The table lists the maximum atomic spin moment and maximum gap near the Fermi level of 14 point defects in crystals that contain oxygen. All values were calculated with PBEsol in GPAW 26.7.0. Before these calculations, all structures were relaxed with PBE.

```
crystal	crystal structure	defect	max. spin moment of an atom (μB)	max. gap near the Fermi level (eV)
SiO2	C2	Ag-doped, cell of 24 atoms	0.214	4.063
TiZnCl2O2	–	S-doped, sheet, cell of 24 atoms	0.436	1.397
Cs2SrV4O12	P4/mmm	4.17% F	0.355	2.224
MgZn2O3	P3m1	Zn vacancy (site 2 of 2), +0.75% biaxial strain in the (0001) plane, cell of 23 atoms	0.270	1.334
AlCo2O4	Imma	Zn-doped, cell of 28 atoms	2.371	0.242
SnSiO4	P2	Sb-doped, cell of 36 atoms	0.172	1.253
GaIn3O6	R3	Cd-doped, cell of 40 atoms	0.075	0.777
Zr3HfO8	I-42m	F interstitial, cell of 25 atoms	0.314	2.534
TiO2	Pbcn	25% Nb	0.289	2.490
LiTaO3	R-3	12.5% W	0.587	3.534
GaInO3	Cm	Hg-doped, cell of 30 atoms	0.088	0.629
YAlO3	R-3c	25% Ba	0.144	4.582
Na2CaOF2	P4/mmm	Na vacancy, cell of 23 atoms	0.163	2.868
La2HfWO8	Pc	La vacancy (site 2 of 2), cell of 23 atoms	0.355	2.823
```

The maximum gaps near the Fermi level and the maximum atomic spin moments of these crystals appear unrelated. Zn-doped AlCo2O4 has the largest maximum atomic spin moment of the table, 2.371 μB. Cd-doped GaIn3O6 has the smallest, 0.075 μB.